# Calculated surface energy, minimum direct gap and ionisation energy for films that contain magnesium

Here are 12 films that contain magnesium with their surface energy, minimum direct gap and ionisation energy, calculated with PBEsol using VASP 6.6.1.

| crystal | crystal structure | film | surface energy (J/m²) | minimum direct gap (eV) | ionisation energy (eV) |
|---|---|---|---|---|---|
| MgGeN2(11-20) | R-3m | 8.9 Å | 2.1 | 0.63 | 4.4 |
| Mg2Be4P3N(010) | Cm | 5.3 Å | 0.8 | 0.74 | 4.9 |
| MgPbSeS(11-20) | P-6m2 | 9.9 Å | 0.5 | 0.96 | 5.1 |
| Mg2Si(111) | antifluorite | 3.7 Å | 0.7 | 1.06 | 3.6 |
| MgCd4Se5(100) | I-4m2 | 6.4 Å | 0.4 | 1.57 | 5.6 |
| MgCd3Te4(11-20) | R3m | 9.2 Å | 0.3 | 1.66 | 5.4 |
| MgZn3HgS5(11-20) | R3m | 5.8 Å | 0.5 | 2.05 | 5.9 |
| Mg3Zn2O5(110) | I4/mmm | 6.4 Å | 0.9 | 2.38 | 4.7 |
| MgSiN2(100) | Pna2_1 | 5.3 Å | 1.9 | 2.41 | 4.9 |
| La2MgTiO6(010) | P2_1/c | 11.1 Å | 1.2 | 3.02 | 5.8 |
| MgH2(100) | rutile | 15.6 Å | 0.7 | 3.41 | 6.0 |
| MgF2(001) | rutile | 13.8 Å | 1.1 | 6.08 | 7.8 |

On the whole, the minimum direct gap rises with the ionisation energy in this table. Compare MgCd4Se5(100) with MgSiN2(100). The ionisation energy of MgCd4Se5(100) is higher (5.6 eV against 4.9 eV), and still its minimum direct gap of 1.57 eV is smaller than that of MgSiN2(100), which is 2.41 eV.